Crystals of space group P-62m that contain silicon: minimum optical phonon frequency, lattice parameter a and maximum zone-centre phonon frequency without LO shift

This table holds minimum optical phonon frequency, lattice parameter a and maximum zone-centre phonon frequency without LO shift of 9 crystals of space group P-62m that contain silicon. Each value is a SevenNet-l3i5 result from SevenNet.

| crystal | min. optical phonon at Γ (cm⁻¹) | a (Å) | max. phonon at Γ, no LO shift (cm⁻¹) |
|---|---|---|---|
| Mg6Si2B | 130.5 | 6.95 | 389 |
| Ti3Co3Si2Ge | 105.6 | 6.01 | 386 |
| Ta6Si2B | 86.3 | 7.01 | 479 |
| TiReSi | 84.4 | 6.85 | 372 |
| ZrHfFe2Si2 | 84.2 | 6.44 | 383 |
| PdPtSi | 34.4 | 6.44 | 352 |
| YGaSi | -49.8 | 7.12 | 245 |
| Ga6Si2B | -51.3 | 6.98 | 270 |
| ZrHfMn2Si2 | -99.1 | 6.53 | 384 |

No clear link between maximum zone-centre phonon frequency without LO shift and lattice parameter a appears here. Of all entries, YGaSi shows the largest lattice parameter a (7.12 Å) and Ti3Co3Si2Ge the smallest (6.01 Å). Of the crystals listed, 3 contain boron. For them the lattice parameter a averages 6.98 Å. The remaining crystals average 6.57 Å.

The table lists imaginary phonon frequencies as negative numbers. Any such value shows that the structure is not stable in this form. Such calculations leave open whether all of these crystals can be made. Some of them exist only on paper.